Results for point defects in crystals that contain nitrogen: maximum shift of a host atom, defect formation energy and outward shift of the neighbours

For 11 point defects in crystals that contain nitrogen, the table gives the maximum shift of a host atom, defect formation energy and outward shift of the neighbours as calculated with PET-MAD-S 1.6 in UPET.

```
crystal     crystal structure                                                                  defect  max. shift of a host atom (Å)  defect formation energy (eV)  mean outward shift of neighbours (Å)
Ti5CN4                   R-3m                                       N-on-C antisite, cell of 40 atoms                           0.02                         −1.78                                  0.01
TiTaWN3                   P-6                                     Ti-on-Ta antisite, cell of 36 atoms                           0.03                         −0.96                                 −0.03
Ti7NbN8                  C2/m                               N vacancy (site 4 of 4), cell of 31 atoms                           0.04                          1.95                                  0.02
ScInN2                   R-3m                                     Sc-on-In antisite, cell of 28 atoms                           0.05                         −4.57                                 −0.04
YSc5N6                   P2/m                        Y-on-Sc antisite (site 2 of 3), cell of 24 atoms                           0.06                          1.07                                  0.06
Hf4CN2                   Cmme                               N vacancy (site 2 of 2), cell of 27 atoms                           0.07                          3.91                                  0.04
Sc2AlN3                  C2/m                       Al-on-Sc antisite (site 1 of 2), cell of 24 atoms                           0.09                          1.48                                 −0.08
HfNbN2                   Pmma                                            Nb vacancy, cell of 31 atoms                           0.13                          2.01                                  0.10
YSc2N3                   P2/m                               N vacancy (site 3 of 4), cell of 23 atoms                           0.14                          4.33                                  0.07
Zr3TiN4                P4/mmm  Ti vacancy, +0.75% biaxial strain in the (001) plane, cell of 31 atoms                           0.14                          2.26                                  0.14
Zr2HfTi2N5                 Cm                              Ti vacancy (site 1 of 2), cell of 29 atoms                           0.14                          2.57                                  0.12
```

On the whole, the maximum shift of a host atom rises with the defect formation energy, though not in every case. A counterexample is the Ti-on-Ta antisite in TiTaWN3, whose defect formation energy of −0.96 eV is higher than the −4.57 eV of the Sc-on-In antisite in ScInN2, while its maximum shift of a host atom, 0.03 Å, is smaller than the 0.05 Å found for the Sc-on-In antisite in ScInN2. The comparison of the N vacancy in Ti7NbN8 with the Y-on-Sc antisite in YSc5N6 runs counter to the tendency as well: a higher defect formation energy, 1.95 eV as opposed to 1.07 eV, goes with a maximum shift of a host atom that is smaller, 0.04 Å as opposed to 0.06 Å. The mean maximum shift of a host atom is 0.11 Å for the 3 crystals that contain hafnium and 0.07 Å for all others. The defects carry no charge, and their energies assume exchange of atoms with the pure elements.